The following 7 crystals of space group P4_2/mmc are shown with volume per atom, lattice parameter c and net spin moment per atom. The calculations used r2SCAN and were run in VASP 6.6.1.

| crystal | volume per atom (Å³) | c (Å) | net moment per atom (μB) |
|---|---|---|---|
| MnPtBi | 22.274 | 6.752 | 1.553 |
| MnPtAs | 18.240 | 6.488 | 1.546 |
| MnPtSb | 20.528 | 6.602 | 1.540 |
| MnPtSn | 20.317 | 6.555 | 1.483 |
| MnPtGe | 17.818 | 6.390 | 1.460 |
| MnAlCo2 | 11.424 | 5.671 | 1.068 |
| CrO | 11.595 | 5.375 | 0.000 |

The net spin moment per atom ranges from 0.000 μB for CrO to 1.553 μB for MnPtBi. Crystals with a larger net spin moment per atom mostly have a larger lattice parameter c too. One exception is MnPtAs against MnPtSb. MnPtAs has the larger net spin moment per atom (1.546 μB against 1.540 μB), but its lattice parameter c is smaller: 6.488 Å against 6.602 Å.